For 15 crystals that contain palladium, the Young's modulus and elastic constant C44 were calculated with PET-OMat-S using UPET, and the table gives the results.

```
crystal	structure	Young's modulus (GPa)	C44 (GPa)
CaPd	CsCl type	27.9	24
NiPd2WSi2	P3m1	66.2	19
HgPd	P4/mmm	87.2	45
PdMoSi2	P4/mmm	92.7	16
FePd9	P-6m2	111.7	32
NiPdSiGe	P4mm	118.4	66
HfPdO3	R-3	126.3	49
FePd3	P4/mmm	147.6	81
Cu3Pd	Cu3Au type	149.7	84
CrPd4	I4/m	150.3	86
Pd3Ge	Cu3Au type	154.8	74
CoNiPd4	P4/nmm	169.8	94
Mn2Fe2Ni3Pd	P4mm	171.4	97
FePdB2	I-4m2	199.0	103
PdPtW6	P4/mmm	261.8	168
```

Crystals with a higher elastic constant C44 mostly have a higher Young's modulus as well. Compare CaPd with PdMoSi2: the elastic constant C44 is 24 GPa against 16 GPa, while the Young's modulus is 27.9 GPa against 92.7 GPa, so CaPd has the lower Young's modulus despite the higher elastic constant C44.

Of the crystals listed, 3 contain silicon. Their mean Young's modulus is 92.4 GPa, while that of the others is 146.5 GPa. PdPtW6 has the highest Young's modulus, 261.8 GPa, while CaPd has the lowest, 27.9 GPa.